Worked example: distance to the site's neighbours and density of states near the Fermi level of point defects in crystals that contain tantalum

We start with a table of 11 point defects in crystals that contain tantalum. Its columns show the distance to the site's neighbours and density of states near the Fermi level, each calculated with VASP 6.6.1 at the PBE level.

\begin{tabular}{lrrrr}
\hline
crystal & crystal structure & defect & mean distance to neighbours (Å) & DOS within 0.4 eV of the Fermi level (states/eV per atom) \\
\hline
TaNb & P4/nmm & 12.5\% Hf & 2.9252 & 1.394 \\
TiTaNi4 & F-43m & Zr-doped, cell of 24 atoms & 2.8755 & 1.251 \\
Ta3Al5 & Pmmm & 20\% Sn & 2.9607 & 0.581 \\
TaVC & P3m1 & B-doped, cell of 27 atoms & 2.1592 & 0.551 \\
ScTaMo4 & F-43m & 25\% W & 2.6655 & 0.545 \\
TaSiC2 & P3m1 & N-doped, cell of 36 atoms & 1.9951 & 0.395 \\
Ta2W3N5 & P-6m2 & 6.67\% C & 2.2213 & 0.373 \\
HfTaAlC & P-3m1 & In-doped, cell of 32 atoms & 3.0932 & 0.327 \\
TiTaAl6 & Cmmm & Nb-doped, cell of 32 atoms & 2.8347 & 0.320 \\
TaWSi4 & C2/m & Ti-doped, cell of 36 atoms & 2.6586 & 0.261 \\
Ta2Ag2Te3S3 & Amm2 & Cd-doped, cell of 30 atoms & 2.6712 & 0.213 \\
\hline
\end{tabular}

The density of states near the Fermi level ranges from 0.213 states/eV per atom for Cd-doped Ta2Ag2Te3S3 up to 1.394 states/eV per atom for TaNb with 12.5% Hf. For these crystals, the distance to the site's neighbours and the density of states near the Fermi level do not appear to be related in any clear way.